**Volume per atom, formation energy and net spin moment per atom for crystals of space group Aem2**

Below are 9 crystals of space group Aem2 with their volume per atom, formation energy and net spin moment per atom. Each value was computed in VASP at the PBE+U level.

```
crystal    volume per atom (Å³)  formation energy (eV/atom)  net moment per atom (μB)
YVSe2O8                   13.55                      -2.171                      0.00
YVS2O8                    13.13                      -2.312                      0.00
Sr3V2TlO8                 13.99                      -2.650                      0.02
CrBiS2O8                  14.02                      -1.587                      0.08
LiVPO5                    11.44                      -2.641                      0.12
SrLaVO4                   14.12                      -3.236                      0.29
CaLaVO4                   13.51                      -3.256                      0.29
CaLuVO4                   12.44                      -3.262                      0.29
BaLaMnO4                  14.84                      -2.991                      0.57
```

Mean net spin moment per atom: 0.38 μB for the 3 crystals that contain lanthanum, 0.08 μB for the others. A higher formation energy usually goes with a smaller net spin moment per atom in this table. The trend fails for CrBiS2O8 against YVS2O8. Formation energy: -1.587 eV/atom and -2.312 eV/atom. Net spin moment per atom: 0.08 μB and 0.00 μB. The net spin moment per atom of CrBiS2O8 is larger despite the higher formation energy. Likewise, BaLaMnO4 does not follow the tendency when set against CaLaVO4. Its formation energy is -2.991 eV/atom, while CaLaVO4 has -3.256 eV/atom. So BaLaMnO4 has the higher formation energy. Its net spin moment per atom of 0.57 μB is still larger than the 0.29 μB of CaLaVO4.